## Table of formation energy and volume per atom for crystals of three elements

This page collects calculated formation energy and volume per atom for 17 crystals of three elements. The calculations were carried out in CP2K at the PBE level. Unlike the other columns, the mean atomic mass follows directly from the formula.

```
crystal   structure  formation energy (eV/atom)  volume per atom (Å³)  mean atomic mass (u)
InBiSb2       P-4m2                       0.120                  41.5                 141.8
Sn2PbSe3      P-3m1                      -0.482                  28.8                 113.6
SiGe3Sn2         Cm                       0.065                  27.2                  80.6
CaTi4Se8       R-3m                      -1.289                  24.6                  66.4
YTiGe        P4/nmm                      -0.703                  21.3                  69.8
TaNbSi         P3m1                      -0.035                  17.7                 100.6
Ba2HfO4      I4/mmm                      -3.195                  17.1                  73.9
PdPtS2        P-3m1                      -0.145                  16.9                  91.4
BaSiN2         Cmce                      -1.179                  15.8                  48.4
Al6CoPt3       P3m1                      -0.840                  15.7                  80.6
NiPdGe2      P2_1/m                      -0.355                  15.4                  77.6
CoRu3Si8       Pmmm                      -0.302                  14.5                  48.9
Ni3PdSi8     P4/mmm                      -0.281                  14.1                  42.3
Fe3NiSi8       Pmmm                      -0.243                  13.1                  37.6
LaGaO3       I4/mcm                      -2.596                  12.2                  51.3
Al2Ni3P        R-3m                      -0.481                  12.2                  43.5
HfSi2N4       I-42d                      -1.202                  10.5                  41.5
```

The volume per atom of InBiSb2, 41.5 Å³, is the largest value in the table. At the other end, 10.5 Å³ is obtained for HfSi2N4. Crystals with a larger volume per atom tend to have a higher mean atomic mass as well. This does not hold for every pair. CaTi4Se8 has a larger volume per atom than Al6CoPt3 (24.6 Å³ against 15.7 Å³), but a lower mean atomic mass (66.4 u against 80.6 u). Slightly larger volumes than measured are typical for PBE, so the densities listed here are likely slightly too low.